The table lists the Debye temperature, volume per atom and formation energy of 15 crystals of space group Cc, calculated with PET-OMAD-S in UPET.

```
crystal	elastic Debye temperature (K)	volume per atom (Å³)	formation energy (eV/atom)
CuGe2As3	284.63	21.82	-0.017
ZnSnSbP	252.49	26.15	-0.082
Ag2HgSnTe3S	149.33	30.45	-0.113
CdAg2SnTe3S	160.94	30.33	-0.182
MgAg2SnTe3S	166.63	29.92	-0.313
Pd4Ge2SnPb	242.71	17.77	-0.466
Al3As2P	399.55	22.03	-0.475
ZnCd3HgSe5	186.14	26.97	-0.509
GaCuSeS	298.90	19.79	-0.532
Ga2S3	311.03	21.33	-0.691
AlGaTeS2	256.14	24.99	-0.709
Si3Ge3N8	729.87	11.41	-0.710
MgZn3Se4	252.50	23.29	-0.795
HfSiGeN4	494.18	11.40	-0.875
BaSbCl	133.76	35.93	-1.068
```

The volume per atom tended to fall as the Debye temperature rose. One deviation concerned Al3As2P and Pd4Ge2SnPb. Although Al3As2P had the higher Debye temperature, with 399.55 K against 242.71 K, its volume per atom (22.03 Å³) was larger than that of Pd4Ge2SnPb (17.77 Å³). The highest Debye temperature in the table was found for Si3Ge3N8, at 729.87 K, and the lowest for BaSbCl, at 133.76 K.